## Table of change in volume per atom and distance to the site's neighbours for point defects in crystals that contain phosphorus

The table lists change in volume per atom and distance to the site's neighbours for 12 point defects in crystals that contain phosphorus. All values are calculated with r2SCAN in the unnamed plane-wave code.

<table>
<tr><th>crystal</th><th>crystal structure</th><th>defect</th><th>change in volume (%)</th><th>mean distance to neighbours (Å)</th></tr>
<tr><td>LaNi2P2</td><td>I4/mmm</td><td>10% S</td><td>3.86</td><td>2.4867</td></tr>
<tr><td>Zn3P2</td><td>P4_2/nmc</td><td>Sb-doped, cell of 40 atoms</td><td>2.58</td><td>2.6619</td></tr>
<tr><td>MoP</td><td>WC type</td><td>Sn-doped, cell of 36 atoms</td><td>2.33</td><td>2.6056</td></tr>
<tr><td>GaP</td><td>zinc blende</td><td>Sb-doped, cell of 54 atoms</td><td>1.39</td><td>2.5438</td></tr>
<tr><td>AlGa2P3</td><td>P3m1</td><td>Cd-doped, cell of 36 atoms</td><td>1.13</td><td>2.5111</td></tr>
<tr><td>Al5Ga3AsP7</td><td>R3m</td><td>Sn-doped, cell of 48 atoms</td><td>1.07</td><td>2.5408</td></tr>
<tr><td>Ga6PN5</td><td>Cm</td><td>20% C</td><td>0.96</td><td>1.9705</td></tr>
<tr><td>Cu4SnP10</td><td>R3m</td><td>5% Ge</td><td>0.83</td><td>2.3362</td></tr>
<tr><td>CdP2</td><td>Pna2_1</td><td>In-doped, cell of 24 atoms</td><td>0.80</td><td>2.6119</td></tr>
<tr><td>Nb4P3C</td><td>P3m1</td><td>16.7% S</td><td>0.17</td><td>2.6170</td></tr>
<tr><td>In2SbP</td><td>R3m</td><td>Sn-doped, cell of 28 atoms</td><td>-0.19</td><td>2.7491</td></tr>
<tr><td>AlGa2In3P6</td><td>P31m</td><td>Hg-doped, cell of 36 atoms</td><td>-0.38</td><td>2.5168</td></tr>
</table>

Sn-doped In2SbP has the largest distance to the site's neighbours (2.7491 Å), and Ga6PN5 with 20% C has the smallest distance to the site's neighbours (1.9705 Å). Here, knowing change in volume per atom says little about distance to the site's neighbours.